### The volume per atom and density of crystals of space group Cmmm that contain oxygen

For 13 crystals of space group Cmmm that contain oxygen, the volume per atom and density were calculated with rigid-ion Morse, using LAMMPS 22 Jul 2025, and are listed below. The mean atomic mass comes straight from the formula. It is not an output of the calculations.

```
crystal      volume per atom (Å³)  density (g/cm³)  mean atomic mass (u)
TiSi3O8                      8.86             4.06                  21.7
ZrSi3O8                      9.42             4.46                  25.3
Si3SnO8                      9.19             4.98                  27.6
ZrTi2SiO8                   10.49             4.52                  28.6
SiGe3O8                      9.14             5.66                  31.2
Zn2SiO4                     10.02             5.27                  31.8
TiGe3O8                      9.66             5.64                  32.8
Sr2CaTi3O9                  11.85             4.70                  33.5
Ge3SnO8                     10.01             6.42                  38.7
SrCaZr2O6                   13.74             4.91                  40.6
TiSn3O8                     11.58             6.36                  44.3
ZrSnO4                      12.38             6.12                  45.7
Ba4CaZr5O15                 14.62             5.84                  51.4
```

A rough rule holds in this set. A larger volume per atom tends to come with a higher mean atomic mass. Treat it as a tendency only. Not every pair follows the trend. For ZrTi2SiO8 the volume per atom is 10.49 Å³ and the mean atomic mass is 28.6 u. For TiGe3O8 they are 9.66 Å³ and 32.8 u. So ZrTi2SiO8 has the larger volume per atom, but its mean atomic mass is lower. Here is a simple series: TiSi3O8 8.86 Å³, TiGe3O8 9.66 Å³, TiSn3O8 11.58 Å³. Going down the group, the volume per atom increases every time. In this set, Ba4CaZr5O15 has the largest volume per atom: 14.62 Å³. TiSi3O8 lies at the other end, with 8.86 Å³.